### Density of states near the Fermi level and mean nearest-neighbour distance for a set of crystals that contain iodine

For 8 crystals that contain iodine, the density of states near the Fermi level and mean nearest-neighbour distance given here were calculated with PBE+D3(BJ), using VASP 6.6.1.

```
crystal     structure  DOS within 0.2 eV of the Fermi level (states/eV per atom)  mean nearest-neighbour distance (Å)
ScNbI2N2        P-6m2                                                      0.613                                 2.28
La2C2IBr           Cm                                                      0.330                                 2.32
Ti2As3P2I3         Cm                                                      0.415                                 2.44
Fe2AsI           P4mm                                                      0.586                                 2.47
AlCuAsI           R3m                                                      0.358                                 2.50
NbGaP2I2         P2/m                                                      0.528                                 2.56
Y2AlPd3I2       I-4m2                                                      0.404                                 2.83
NbSbI             R3m                                                      0.998                                 2.85
```

NbSbI shows the highest density of states near the Fermi level in the table (0.998 states/eV per atom), while the lowest belongs to La2C2IBr (0.330 states/eV per atom). For the crystals listed, the mean nearest-neighbour distance and the density of states near the Fermi level appear to be unrelated in any clear way.